The rows hold 8 crystals of the Cu3Au type that contain tantalum. Their lattice parameter a and formation energy are calculated values, obtained with MACE-MPA-0 in MACE. Unlike the other values, mean atomic mass is taken directly from the formula.

| crystal | a (Å) | mean atomic mass (u) | formation energy (eV/atom) |
|---|---|---|---|
| TaCo3 | 3.6537 | 89.4 | −0.2379 |
| TaRh3 | 3.9031 | 122.4 | −0.6099 |
| TaIr3 | 3.9249 | 189.4 | −0.6800 |
| TaZn3 | 3.9339 | 94.3 | −0.0636 |
| TaPt3 | 3.9884 | 191.5 | −0.5410 |
| Ta3Ni | 3.9889 | 150.4 | 0.0474 |
| Li3Ta | 4.0670 | 50.4 | 0.7981 |
| TaHg3 | 4.3254 | 195.7 | 0.4921 |

The largest lattice parameter a belongs to TaHg3 (4.3254 Å), and the smallest lattice parameter a to TaCo3 (3.6537 Å). Sort the rows by lattice parameter a, and the formation energy mostly rises along with it. TaIr3 and TaCo3 go against this. TaIr3 has the larger lattice parameter a (3.9249 Å against 3.6537 Å) but the lower formation energy (−0.6800 eV/atom against −0.2379 eV/atom). Replacing one element by the next in its group gives TaCo3 3.6537 Å, TaRh3 3.9031 Å, TaIr3 3.9249 Å. The lattice parameter a increases each time. TaIr3 and TaZn3 match in lattice parameter a (3.9249 Å, 3.9339 Å) but not in formation energy (−0.6800 eV/atom, −0.0636 eV/atom).